**Calculated net spin moments per atom of crystals that contain oxygen**

I ran r2SCAN calculations in VASP for 8 crystals that contain oxygen, and the table below gives the net spin moments per atom that came out of them. I should add that the structures used here had already been relaxed with PBE+U. The mean atomic mass follows from the formula of each crystal and is not one of the calculated results.

```
crystal      structure  net moment per atom (μB)  mean atomic mass (u)
Li3FeP2O8       P2_1/m                      0.00                    19
Mg2Mn3O8        Pmn2_1                      0.69                    26
BaNa2Mn6O14         C2                      0.78                    32
MnCu6O8          Fm-3m                      0.09                    38
CdNi2O4       I4_1/amd                      0.29                    42
CsTiFeO4          Imm2                      0.00                    43
Mg2MnAs2O9        I4cm                      0.21                    28
Nb2Mn2CoO8        C2/c                      0.00                    37
```

The net spin moment per atom and the mean atomic mass do not seem to be connected in any obvious way here.